A table of crystals of two elements with their shear modulus and mean nearest-neighbour distance

The following table gives the calculated shear modulus and mean nearest-neighbour distance for each of 7 crystals of two elements. All values were obtained with SOGGA11 in VASP.

```
crystal	structure	shear modulus (GPa)	mean nearest-neighbour distance (Å)
ThBi	CsCl type	25	3.3401
ThBi	NiAs type	28	3.2343
TaAs	rock salt	54	2.6523
CoSi2	fluorite	59	2.3363
HfN	NiAs type	179	2.2640
HfN	rock salt	189	2.2606
TaN	rock salt	143	2.1995
```

- The mean nearest-neighbour distance and the shear modulus tend to move in opposite directions: where the mean nearest-neighbour distance is larger, the shear modulus is mostly lower.
- Consider, as a counterexample, HfN (NiAs type) and TaN. The mean nearest-neighbour distance is 2.2640 Å for HfN (NiAs type) and 2.1995 Å for TaN, whereas the shear modulus is 179 GPa and 143 GPa, so the shear modulus of HfN (NiAs type) is higher despite its larger mean nearest-neighbour distance.
- The mean nearest-neighbour distance ranges from 2.1995 Å for TaN to 3.3401 Å for ThBi (CsCl type).